Comparing maximum atomic spin moment and maximum gap near the Fermi level in point defects in crystals that contain oxygen

This table collects calculated values for 7 point defects in crystals that contain oxygen. The properties shown are maximum atomic spin moment and maximum gap near the Fermi level, and every value comes from LDA calculations in SIESTA. The crystal structures used here were relaxed beforehand with a different method, PBEsol.

```
crystal,crystal structure,defect,max. spin moment of an atom (μB),max. gap near the Fermi level (eV)
GeO2,P3_221,"Ge vacancy, cell of 26 atoms",0.95,1.48
ZrHfO4,I-4m2,"Hf vacancy, cell of 29 atoms",0.63,3.52
PbTiO3,P4mm,12.5% Ga,0.50,1.09
ZnO,wurtzite,"P-doped, cell of 36 atoms",0.42,0.22
SiO2,P1,"Sb-doped, cell of 48 atoms",0.35,3.70
LiTaO3,Cmcm,"F-doped, cell of 30 atoms",0.29,3.25
GaInO3,R32,12.5% Zn,0.09,1.58
```

Sorting the crystals by maximum gap near the Fermi level does not bring any order into the maximum atomic spin moment. In this table, the two properties are not clearly related. The crystal with the largest maximum gap near the Fermi level is Sb-doped SiO2 (3.70 eV), and the one with the smallest maximum gap near the Fermi level is P-doped ZnO (0.22 eV).